**Films with (100) faces: calculated electron affinity and minimum direct gap**

Here I report calculated electron affinity and minimum direct gap for 15 films with (100) faces. All values come from HSE06 calculations carried out in VASP. All structures were relaxed with PBEsol prior to the calculations reported here.

| crystal | crystal structure | film | electron affinity (eV) | minimum direct gap (eV) |
|---|---|---|---|---|
| Al3AsP2(100) | Imm2 | 5.9 Å | 5.007 | 1.2 |
| In2TeS(100) | Pmn2_1 | 8.4 Å | 4.396 | 1.5 |
| Ga2InSb2P(100) | I-4m2 | 8.5 Å | 3.966 | 0.8 |
| Ga4InAs5(100) | I-4 | 18.2 Å | 3.886 | 1.5 |
| Al2InAsP2(100) | Imm2 | 8.0 Å | 3.877 | 2.3 |
| Sc2GeTe4(100) | I-4m2 | 5.8 Å | 3.849 | 1.8 |
| In3SbP2(100) | I-4m2 | 10.8 Å | 3.823 | 1.3 |
| Ga3Sb2As(100) | I-4m2 | 8.5 Å | 3.810 | 1.1 |
| ZrTiO4(100) | I-4m2 | 5.8 Å | 3.430 | 4.5 |
| BaBiBrO2(100) | I4mm | 6.1 Å | 2.970 | 2.7 |
| BaCdAsF(100) | P4/nmm | 10.9 Å | 2.484 | 1.6 |
| NaNO2(100) | Imm2 | 8.9 Å | 2.470 | 4.4 |
| SrZnAsF(100) | – | 8 Å, As at the surface | 2.272 | 1.8 |
| RbAuS(100) | – | 10 Å, Au at the surface | 1.923 | 2.9 |
| BaIF(100) | P4/nmm | 6.9 Å | 1.396 | 4.1 |

I observe a tendency for the electron affinity to decrease as the minimum direct gap increases, with some exceptions. An exception: ZrTiO4(100) has a larger minimum direct gap than SrZnAsF(100) (4.5 eV against 1.8 eV), yet its electron affinity of 3.430 eV is larger than the 2.272 eV of SrZnAsF(100). The mean minimum direct gap is 3.9 eV for the 3 crystals that contain oxygen and 1.8 eV for those that do not. The minimum direct gap ranges from 0.8 eV for Ga2InSb2P(100) to 4.5 eV for ZrTiO4(100).